What follows is a table of 15 single layers that contain sulfur. The electron affinity and ionisation energy in it were calculated at the r2SCAN level with GPAW. Before these calculations, the structures had been relaxed with a different method, PBE.

```
crystal         electron affinity (eV)  ionisation energy (eV)
GeSnSe2S2                         5.66                     6.2
Zr2TeSeS2                         5.44                     5.9
NbCoS4                            5.33                     5.5
SnS2                              5.25                     7.1
ZrHfS4                            5.22                     6.8
Zr2Hf2Te3Se3S2                    5.03                     5.3
Hf4Se5S3                          5.00                     6.0
ZrHf2TeSe3S2                      5.00                     5.4
PtSnS4                            4.98                     6.5
HfTeS2                            4.88                     4.9
InS                               4.56                     6.6
WS2                               4.00                     5.9
GaS                               3.75                     6.5
As2SeS2                           3.69                     6.0
GeS                               3.30                     5.3
```

There is no clear trend linking ionisation energy and electron affinity among the entries here. Splitting the table helps here: 4 crystals contain tellurium, with a mean ionisation energy of 5.4 eV, while the others average 6.2 eV.